## Band gaps, computed for crystals that contain thallium

We calculated band gaps for 6 crystals that contain thallium with r2SCAN+D4, using VASP, and put the results in the table below. All structures had already been relaxed with PBE+D3(BJ) before these calculations. The mean atomic mass follows directly from the chemical formula, so no calculation was needed for it.

| crystal | structure | mean atomic mass (u) | band gap (eV) |
|---|---|---|---|
| Al2Tl2Se3S | P3m1 | 91.5 | 1.085 |
| Na2Tl2Br2O | I4/mmm | 90.1 | 0.859 |
| AlGaTl2Se3S | P3m1 | 96.8 | 0.698 |
| Ga2Tl2Se3S | P3m1 | 102.1 | 0.330 |
| TlI3 | I4/mmm | 146.3 | 0.000 |
| GaTlTeSe | P-6m2 | 120.2 | 0.000 |

Band gap and mean atomic mass mostly pull in opposite directions in this table. It doesn't hold for Al2Tl2Se3S compared with Na2Tl2Br2O. Its band gap is larger (1.085 eV against 0.859 eV), yet its mean atomic mass, at 91.5 u, is higher than that of Na2Tl2Br2O, at 90.1 u. Of the crystals listed, 3 contain sulfur. Their band gap averages 0.704 eV, against 0.286 eV for the remaining ones.